# Band gap, mean nearest-neighbour distance, density and elastic constant C12 of crystals that contain lithium

This table holds 8 crystals that contain lithium. Each row gives the band gap, mean nearest-neighbour distance, density and elastic constant C12, calculated with PBEsol in VASP 6.6.1.

```
crystal               band gap (eV)  mean nearest-neighbour distance (Å)  density (g/cm³)  C12 (GPa)
LiPt7 (Fm-3m)                   0.0                               2.7392            19.60     210.34
LiAuSn (P6_3/mmc)               0.0                               2.7991             9.44      86.49
LiGaAg2 (Heusler)               0.0                               2.7043             7.97      75.89
LiGa2Rh (Heusler)               0.0                               2.5936             7.71     113.97
LiCu2 (P6/mmm)                  0.0                               2.4167             6.07      78.21
LiZnN (half-Heusler)            0.7                               2.1041             5.00      43.54
LiSiBS4 (I-4)                   2.9                               2.0263             2.30      17.64
Na3LiCl4 (P-43m)                4.9                               2.4950             1.68      18.40
```

LiPt7 has the highest elastic constant C12 in the table, at 210.34 GPa. LiSiBS4 has the lowest, at 17.64 GPa. The table shows a trend. The elastic constant C12 is usually higher in crystals whose density is higher. An exception is LiAuSn against LiGa2Rh. Its density is higher (9.44 g/cm³ against 7.71 g/cm³), yet its elastic constant C12 is lower (86.49 GPa against 113.97 GPa). Measured band gaps are usually larger than those calculated with PBEsol.